Crystals of two elements: minimum direct gap, density and longitudinal speed of sound

Calculations with r2SCAN in VASP 6.6.1 gave the minimum direct gap, density and longitudinal speed of sound shown here. The set covers 8 crystals of two elements.

<table>
<tr><th>crystal</th><th>structure</th><th>minimum direct gap (eV)</th><th>density (g/cm³)</th><th>longitudinal speed of sound (km/s)</th></tr>
<tr><td>BeS</td><td>zinc blende</td><td>6.24</td><td>2.358</td><td>8.930</td></tr>
<tr><td>Si3P4</td><td>P-43m</td><td>0.73</td><td>2.643</td><td>7.852</td></tr>
<tr><td>MgF2</td><td>rutile</td><td>8.11</td><td>3.215</td><td>7.594</td></tr>
<tr><td>SiGe</td><td>Pm</td><td>0.54</td><td>3.909</td><td>6.588</td></tr>
<tr><td>Si2Sn</td><td>I-4m2</td><td>0.47</td><td>3.933</td><td>5.917</td></tr>
<tr><td>AlAs</td><td>Pa-3</td><td>0.79</td><td>4.002</td><td>5.920</td></tr>
<tr><td>SiSn</td><td>I2_12_12_1</td><td>0.49</td><td>4.540</td><td>5.133</td></tr>
<tr><td>InI</td><td>CsCl type</td><td>1.53</td><td>5.356</td><td>2.327</td></tr>
</table>

A higher longitudinal speed of sound usually goes with a lower density in this table. Not all pairs follow the trend. AlAs has a higher longitudinal speed of sound than Si2Sn (5.920 km/s vs. 5.917 km/s). Its density is higher, though: 4.002 g/cm³ vs. 3.933 g/cm³.